This memo reports distance to the site's neighbours, maximum atomic spin moment and change in volume per atom for 9 point defects in crystals that contain oxygen. All values come from r2SCAN+D3(BJ) calculations in VASP.

| crystal | crystal structure | defect | mean distance to neighbours (Å) | max. spin moment of an atom (μB) | change in volume (%) |
|---|---|---|---|---|---|
| InBrO | Pmmn | 12.5% S | 2.58 | 0.55 | -0.8 |
| MgSnO2 | Pm | In-doped, cell of 24 atoms | 2.29 | 0.23 | -0.3 |
| AlGaIn2O6 | R3 | Pb-doped, cell of 40 atoms | 2.27 | 0.23 | 6.0 |
| CoO2 | CdI2 type | Cl-doped, cell of 27 atoms | 2.24 | 0.70 | 10.5 |
| ZrO2 | CdI2 type | 5.56% N | 2.19 | 0.55 | 0.2 |
| PbO | P4/nmm | 6.25% Ag | 2.12 | 0.41 | -0.2 |
| NbCl3O | P-42_1m | 25% N | 1.97 | 0.68 | 0.1 |
| AlClO | Pmmn | N-doped, cell of 24 atoms | 1.96 | 0.51 | 0.9 |
| NiO2 | CdI2 type | Cu-doped, cell of 27 atoms | 1.91 | 0.50 | -0.4 |

The table shows no clear relation between the distance to the site's neighbours and the maximum atomic spin moment.